Using VASP 6.6.1 with mBJ, we obtained the effective electron mass and effective hole mass of 6 crystals with the cubic perovskite structure, listed below. We used structures previously relaxed at the r2SCAN level.

<table>
<tr><th>crystal</th><th>electron mass (mₑ)</th><th>hole mass (mₑ)</th></tr>
<tr><td>ZnTlF3</td><td>0.54</td><td>1.94</td></tr>
<tr><td>CsZnCl3</td><td>0.34</td><td>1.56</td></tr>
<tr><td>AgNbO3</td><td>0.50</td><td>1.50</td></tr>
<tr><td>HfPbO3</td><td>0.33</td><td>0.59</td></tr>
<tr><td>HfSnO3</td><td>0.31</td><td>0.49</td></tr>
<tr><td>AlSbO3</td><td>0.21</td><td>0.38</td></tr>
</table>

As a general tendency, the effective electron mass is larger in crystals whose effective hole mass is larger. An exception appears for CsZnCl3 and AgNbO3, where CsZnCl3 has the larger effective hole mass (1.56 mₑ against 1.50 mₑ) but a smaller effective electron mass (0.34 mₑ against 0.50 mₑ). ZnTlF3 shows the largest effective hole mass in the table, at 1.94 mₑ, while AlSbO3 shows the smallest, at 0.38 mₑ.